Calculated elastic constant C33, elastic constant C12 and density for crystals that contain silver

Calculated elastic constant C33, elastic constant C12 and density for 6 crystals that contain silver (r2SCAN, the unnamed code).

| crystal | C33 (GPa) | C12 (GPa) | density (g/cm³) |
|---|---|---|---|
| NiAgRu2 (P4/mmm) | 273 | 210 | 11.217 |
| Mg2GaAgSe4 (I-42m) | 63 | 46 | 4.398 |
| YAgGe (P-62m) | 160 | 49 | 7.218 |
| GaAgSe2 (I-42d) | 67 | 50 | 5.600 |
| ThLaAg4 (P6/mmm) | 69 | 73 | 9.373 |
| LaAgO2 (R-3m) | 192 | 64 | 5.954 |

The elastic constant C12 broadly follows the density: a higher density usually comes with a higher elastic constant C12. Against the trend, YAgGe has an elastic constant C12 of 49 GPa, lower than the 50 GPa of GaAgSe2, even though its density of 7.218 g/cm³ is higher than the 5.600 g/cm³ of GaAgSe2. NiAgRu2 has the highest density, at 11.217 g/cm³. Mg2GaAgSe4 has the lowest, at 4.398 g/cm³.